## Calculated band gap, effective electron mass and effective hole mass for crystals of space group P1

We ran PBE calculations in SIESTA 5.4.2 on 12 crystals of space group P1, and the table shows the resulting band gap, effective electron mass and effective hole mass. These calculations start from structures that had already been relaxed with PBEsol. While the other values are calculated, the mean atomic mass is read off from the composition given by the formula.

```
crystal        band gap (eV)  electron mass (mₑ)  mean atomic mass (u)  hole mass (mₑ)
B3P2C6N                 1.64               0.824                    15           0.379
ScAl4Ga2InO12           3.27               0.337                    30           4.410
Mg4SiGeSn2N8            2.19               0.230                    34           0.749
Y2Sc6AlGaN10            0.34               0.266                    34           0.471
Sc2AlGa4InO12           2.66               0.317                    35           5.138
ScAlGa4In2O12           2.17               0.261                    39           0.918
Si3GeSnC                0.31               0.228                    48           0.243
Zr3HfS8                 0.88               0.728                    59           0.376
Al2GaInSbAs3            0.75               0.069                    73           0.134
ZrHf3S8                 0.96               0.633                    74           0.365
Zn4Cd6TeSe3S6           1.24               0.119                    75           0.274
Zn4Cd6Te3SeS6           1.04               0.114                    80           0.257
```

- On the whole, the effective hole mass follows the band gap: where the band gap is larger, the effective hole mass tends to be larger too.
- Zn4Cd6TeSe3S6 and Y2Sc6AlGaN10 break the pattern: Zn4Cd6TeSe3S6 has the larger band gap of the two (1.24 eV versus 0.34 eV), and still its effective hole mass (0.274 mₑ) is smaller than that of Y2Sc6AlGaN10 (0.471 mₑ).
- The largest effective hole mass in the table belongs to Sc2AlGa4InO12 (5.138 mₑ), and the smallest to Al2GaInSbAs3 (0.134 mₑ).
- For the 3 crystals that contain oxygen, the effective hole mass averages 3.489 mₑ, whereas the other crystals come to 0.361 mₑ on average.